The following table holds results for 11 crystals that contain sulfur, namely their maximum atomic spin moments. These were computed with PW91 in GPAW. Before these calculations, the structures had been relaxed with a different method, PBE. The mean atomic mass is taken from the formula of each crystal and does not come from the calculations.

| crystal | mean atomic mass (u) | max. spin moment of an atom (μB) |
|---|---|---|
| Mn2TeS (R3m) | 67.4 | 4.24 |
| MnCdS2 (R3m) | 57.9 | 4.23 |
| Mn3S4 (Fd-3m) | 41.9 | 3.53 |
| Fe3Bi3S8 (R-3m) | 75.1 | 3.40 |
| ScIn3Fe2S8 (R-3m) | 54.1 | 3.17 |
| KFeS2 (C2/c) | 39.8 | 2.69 |
| Cr2S3 (R-3) | 40.0 | 2.50 |
| MnMoCS (P-6m2) | 48.7 | 2.24 |
| TlFe3S3 (P6_3/m) | 66.9 | 1.96 |
| CdNiS2 (R3m) | 58.8 | 0.78 |
| FeS (zinc blende) | 44.0 | 0.51 |

Of the crystals in the table, Mn2TeS has the largest maximum atomic spin moment, at 4.24 μB, and FeS has the smallest, at 0.51 μB. Knowing the mean atomic mass of a crystal in this set says little about its maximum atomic spin moment. If only the 4 crystals that contain manganese are considered, the mean maximum atomic spin moment is 3.56 μB. The remaining crystals give a mean of 2.14 μB.